# A worked example: minimum direct gap, elastic constant C44 and lattice parameter a in crystals with the antifluorite structure

Here we look at 11 crystals with the antifluorite structure. For each one, the minimum direct gap, elastic constant C44 and lattice parameter a were computed with r2SCAN, using VASP, and the results are collected in the table.

| crystal | minimum direct gap (eV) | C44 (GPa) | a (Å) |
|---|---|---|---|
| Be2C | 4.6 | 207 | 4.328 |
| Mg2C | 2.0 | 62 | 5.415 |
| Mg2Si | 2.5 | 51 | 6.328 |
| Mg2Pb | 0.7 | 33 | 6.824 |
| Ca2Si | 0.8 | 22 | 7.168 |
| Sr2Si | 0.5 | 15 | 7.630 |
| K2O | 2.7 | 10 | 6.372 |
| K2S | 2.9 | 9 | 7.409 |
| Ba2Si | 0.2 | 8 | 8.033 |
| Rb2Se | 2.5 | 6 | 8.052 |
| Rb2O | 2.5 | 5 | 6.759 |

Scanning the elastic constant C44 column, you will find the largest value for Be2C, at 207 GPa, and the smallest for Rb2O, at 5 GPa. In this table, lattice parameter a and elastic constant C44 tend to pull against each other, with a larger lattice parameter a in most cases pairing with a lower elastic constant C44. Not every pair follows this rule. Sr2Si has a larger lattice parameter a than Rb2O (7.630 Å against 6.759 Å), yet its elastic constant C44 is higher: 15 GPa against 5 GPa.